## Values of formation energy and net spin moment per atom calculated for crystals that contain cobalt

Calculations with PBEsol, carried out in the unnamed code, provided the formation energy and net spin moment per atom of the 7 crystals that contain cobalt given in the table. The column for the mean atomic mass contains no calculated results, since this quantity is determined by the formula.

| crystal | structure | formation energy (eV/atom) | net moment per atom (μB) | mean atomic mass (u) |
|---|---|---|---|---|
| Co3Pt4Sn4 | P3m1 | -0.181 | 0.048 | 130.2 |
| La2Co3 | Cmce | -0.074 | 0.343 | 90.9 |
| CoAg2GeSe4 | Pmn2_1 | -0.091 | 0.341 | 82.9 |
| Mn3Co2PtGe6 | Cmmm | -0.205 | 0.433 | 76.1 |
| MgCoPt2O4 | P2/m | -1.242 | 0.033 | 67.2 |
| ZnCo | P6/mmm | 0.128 | 0.606 | 62.2 |
| MnCo3B4 | Pm | -0.455 | 0.222 | 34.4 |

The formation energies and net spin moments per atom in the table are broadly correlated: crystals with a higher formation energy mostly show a larger net spin moment per atom. This trend is not followed by CoAg2GeSe4 and Mn3Co2PtGe6. For CoAg2GeSe4, the formation energy is -0.091 eV/atom and the net spin moment per atom is 0.341 μB, while for Mn3Co2PtGe6 they are -0.205 eV/atom and 0.433 μB. Thus the formation energy of CoAg2GeSe4 is higher, but its net spin moment per atom is smaller.